**Films that contain aluminium: electron affinity, ionisation energy and minimum direct gap**

The following table gives calculated values of electron affinity, ionisation energy and minimum direct gap for 7 films that contain aluminium. All calculations used PBE+D3(BJ) and were run in CP2K. Structural relaxation was carried out separately, with PBEsol, prior to these calculations.

```
crystal            crystal structure    film  electron affinity (eV)  ionisation energy (eV)  minimum direct gap (eV)
Al2GaInN4(010)                    Cm   8.1 Å                     4.0                     5.5                    1.491
AlGa3In2N6(10-10)               P31m   4.9 Å                     4.4                     5.1                    0.755
Al2O3(100)                      C2/m  11.5 Å                     2.6                     7.1                    4.649
AlGaO3(11-20)                    R3c   7.3 Å                     4.9                     7.1                    2.260
Al2GaInO6(10-10)               P-3m1   8.2 Å                     4.4                     6.2                    1.823
AlGa4AsP4(100)                  Imm2   5.8 Å                     5.1                     5.4                    0.721
Al2PN(11-20)                     R3m   6.9 Å                     4.0                     5.4                    1.390
```

- The minimum direct gap is largest for Al2O3(100) and smallest for AlGa4AsP4(100), at 4.649 eV and 0.721 eV respectively.
- A larger minimum direct gap mostly goes with a higher ionisation energy in this table.
- The trend does not hold for every pair. AlGa3In2N6(10-10) has the larger minimum direct gap (0.755 eV against 0.721 eV), yet its ionisation energy is lower than that of AlGa4AsP4(100) (5.1 eV against 5.4 eV).
- The mean minimum direct gap is 2.911 eV over the 3 crystals that contain oxygen and 1.089 eV over the rest.